This entry lists 9 crystals that contain scandium together with their mean nearest-neighbour distance and effective electron mass, which I obtained from LDA calculations in CP2K. Mean atomic masses follow from the formulas and are given here only for comparison. Some of these crystals exist only on paper, and calculations like these do not show which of them can be made.

```
crystal,mean nearest-neighbour distance (Å),mean atomic mass (u),electron mass (mₑ)
ScBO3 (R-3c),1.520,20.75,1.34
Sc3In2N5 (R-3m),2.236,43.45,0.59
ScAlO3 (cubic perovskite),1.928,23.99,0.55
ScInSi2O7 (C2),1.705,29.81,0.55
Sc2SbAsTe2Se4 (Pm),2.701,85.77,0.48
LaScAlBiO6 (R3),2.012,51.58,0.45
ScAlGaN3 (Cm),1.917,30.61,0.29
ScAlGa2In2N6 (P1),1.957,43.76,0.25
ScAlIn2N4 (Pm),1.991,44.70,0.24
```

Of all entries, Sc2SbAsTe2Se4 comes out with the largest mean nearest-neighbour distance (2.701 Å), while ScBO3 has the smallest (1.520 Å). There is a tendency for the mean atomic mass to be higher in crystals whose mean nearest-neighbour distance is larger, but it does not hold for every pair. Sc3In2N5 does not fit this: its mean nearest-neighbour distance is larger than that of ScAlIn2N4 (2.236 Å against 1.991 Å), yet its mean atomic mass is lower (43.45 u against 44.70 u).